Density and volume per atom of crystals of space group R3m

Here are calculated density and volume per atom for 10 crystals of space group R3m. The calculations were done with PET-OMAD-S in UPET. The mean atomic mass is not a calculated result. It follows from the formula.

| crystal | density (g/cm³) | volume per atom (Å³) | mean atomic mass (u) |
|---|---|---|---|
| Si9C | 2.4 | 17.988 | 26.48 |
| Si3Ge2C5 | 4.4 | 10.957 | 28.96 |
| ScAl2Ga2N5 | 4.4 | 11.566 | 30.84 |
| MgZn7O8 | 5.4 | 11.810 | 38.12 |
| GaInO2 | 5.4 | 16.706 | 54.14 |
| Ga4In3P7 | 4.5 | 22.361 | 60.01 |
| AlCu2Ag | 8.1 | 13.434 | 65.49 |
| Al2Ga2InAs5 | 4.7 | 23.879 | 68.28 |
| SiGe2Sn | 4.9 | 24.721 | 73.01 |
| GaInBiAs | 6.5 | 29.912 | 117.11 |

Volume per atom ranges from 10.957 Å³ for Si3Ge2C5 up to 29.912 Å³ for GaInBiAs. On the whole, volume per atom rises with mean atomic mass in this table, with some exceptions. MgZn7O8 does not fit the trend. Compared with Si9C, its mean atomic mass is higher (38.12 u against 26.48 u), while its volume per atom is smaller (11.810 Å³ against 17.988 Å³). Averaged over the 4 crystals that contain indium, the volume per atom is 23.215 Å³, against 15.079 Å³ for the rest. Not every crystal here is known to be makeable. Calculations like these don't answer that question, and some of the crystals exist only on paper.